### Table of mean nearest-neighbour distance and surface energy for films that contain gallium

This table reports the mean nearest-neighbour distance and surface energy of 8 films that contain gallium, calculated with MACE-MPA-0 using MACE.

```
crystal          crystal structure    film  mean nearest-neighbour distance (Å)  surface energy (J/m²)
Al4GaSb5(100)                 Imm2   8.7 Å                               2.6647                    0.5
Ga5SbAs4(11-20)                R3m   8.1 Å                               2.4892                    0.5
ScGaN2(11-20)                  R3m   5.0 Å                               1.9367                    1.3
AlGa2As3(010)                 Imm2  18.3 Å                               2.4682                    0.6
SrZrGa2Ag2(100)               Imm2   8.6 Å                               2.7444                    1.0
AlGaHgO4(11-20)                R3m   7.8 Å                               1.8888                    0.1
CaGa2As2(11-20)               R-3m   8.1 Å                               2.5636                    0.6
AlGaO3(11-20)                  R3m   7.7 Å                               1.8505                    1.3
```

Within this set, the surface energy does not follow the mean nearest-neighbour distance in any obvious way.